For 15 crystals that contain mercury, the following table gives the density of states near the Fermi level, formation energy and mean nearest-neighbour distance as calculated with r2SCAN in GPAW.

```
crystal      structure  DOS within 0.2 eV of the Fermi level (states/eV per atom)  formation energy (eV/atom)  mean nearest-neighbour distance (Å)
Ti3Hg            Pm-3n                                                       0.77                      −0.135                                 2.67
ZnHgAs    half-Heusler                                                       0.54                       0.227                                 2.80
CuHgSeS           P3m1                                                       0.54                      −0.189                                 2.40
KHg2              Imma                                                       0.51                      −0.293                                 3.22
NaLiHg           P-6m2                                                       0.49                      −0.177                                 3.00
GaHgTe2         I4/mcm                                                       0.43                      −0.169                                 2.84
HgZnTe2         P4/mmm                                                       0.40                      −0.124                                 2.94
HgPbTe2           R-3m                                                       0.30                      −0.257                                 3.12
Hg2C      antifluorite                                                       0.29                       1.556                                 2.61
LiHg3         P6_3/mmc                                                       0.29                      −0.207                                 3.00
AuHg2           P4/mmm                                                       0.24                       0.041                                 2.91
Be2HgP2          P-3m1                                                       0.19                      −0.039                                 2.35
HgPb2H6         I4/mmm                                                       0.15                       0.499                                 2.10
Na2HgSn          F-43m                                                       0.11                      −0.257                                 3.14
CsHgIBr2        P4/mmm                                                       0.11                      −1.221                                 3.10
```

KHg2 has the largest mean nearest-neighbour distance in the table, 3.22 Å, and HgPb2H6 has the smallest, 2.10 Å. Where the formation energy is higher, the mean nearest-neighbour distance is mostly smaller. The tendency does not hold for AuHg2 and CuHgSeS. With 0.041 eV/atom against −0.189 eV/atom, AuHg2 has the higher formation energy, yet its mean nearest-neighbour distance is larger: 2.91 Å against 2.40 Å.